Results for magnesium-doped crystals: distance to the site's neighbours and substitution energy

This page collects calculated distance to the site's neighbours and substitution energy for 8 magnesium-doped crystals. The calculations used PBEsol as implemented in VASP.

```
crystal  crystal structure                      defect  mean distance to neighbours (Å)  substitution energy (eV)
Ag                     fcc  Mg-doped, cell of 27 atoms                            2.866                     −0.58
CdAuSn2              P-3m1  Mg-doped, cell of 36 atoms                            2.982                     −0.57
GaBP2                 P3m1  Mg-doped, cell of 36 atoms                            2.362                      0.62
ScNi2          cubic Laves  Mg-doped, cell of 24 atoms                            2.844                      0.66
Si7Ge                  R3m  Mg-doped, cell of 32 atoms                            2.559                      1.57
Al5GaN6               P3m1  Mg-doped, cell of 48 atoms                            2.031                      3.37
Al2SiO5                P-1  Mg-doped, cell of 32 atoms                            2.032                      3.39
LaAuO2            P6_3/mmc  Mg-doped, cell of 32 atoms                            2.231                      4.76
```

At the two ends of the substitution energy range are Mg-doped LaAuO2, with 4.76 eV, and Mg-doped Ag, with −0.58 eV. There is a general tendency for the substitution energy to be lower in crystals where the distance to the site's neighbours is larger. Compare Mg-doped LaAuO2 and Mg-doped Al5GaN6: the distance to the site's neighbours of Mg-doped LaAuO2 is larger (2.231 Å against 2.031 Å), while its substitution energy of 4.76 eV is higher than the 3.37 eV of Mg-doped Al5GaN6. Only neutral defects are considered. Their energies assume atoms are exchanged with the pure elements.